Calculated electron affinity, ionisation energy and band gap of films with (010) faces

Each row gives one of 13 films with (010) faces. The columns hold the electron affinity, ionisation energy and band gap, as calculated with PBEsol in Quantum ESPRESSO.

| crystal | crystal structure | film | electron affinity (eV) | ionisation energy (eV) | band gap (eV) |
|---|---|---|---|---|---|
| Si3Ge4C(010) | Cm | 9.4 Å | 4.63 | 4.825 | 0.19 |
| SiGe(010) | Imm2 | 19.4 Å, H-capped | 4.00 | 4.269 | 0.27 |
| CdHg2Te3(010) | Imm2 | 20.8 Å | 4.68 | 4.979 | 0.30 |
| SiGe3(010) | Imm2 | 13.1 Å, H-capped | 3.88 | 4.239 | 0.36 |
| Si3GeBr(010) | – | 13 Å, H-capped, Br at the surface | 4.87 | 5.237 | 0.37 |
| PtGeO3(010) | Cc | 11.7 Å | 5.46 | 5.847 | 0.39 |
| AlIn5As6(010) | Cm | 6.4 Å | 4.55 | 5.023 | 0.48 |
| Ga3SbAs2(010) | Cc | 7.1 Å | 3.97 | 4.798 | 0.82 |
| As2Te2S(010) | Cm | 3.9 Å | 4.16 | 5.370 | 1.21 |
| BaS2(010) | C2/c | 9.4 Å | 2.66 | 4.410 | 1.75 |
| LaTaO4(010) | Cmc2_1 | 7.3 Å | 3.20 | 6.455 | 3.25 |
| CaMgC2N4(010) | C2/m | 3.4 Å | 1.87 | 5.734 | 3.86 |
| HfGeO4(010) | P2_1/m | 7.8 Å | 3.37 | 7.344 | 3.98 |

The electron affinity is largest for PtGeO3(010), with 5.46 eV. It is smallest for CaMgC2N4(010), with 1.87 eV. In this table, the band gap tends to be smaller where the electron affinity is larger. PtGeO3(010) has a larger electron affinity than SiGe(010), at 5.46 eV against 4.00 eV. Yet its band gap is larger, at 0.39 eV against 0.27 eV.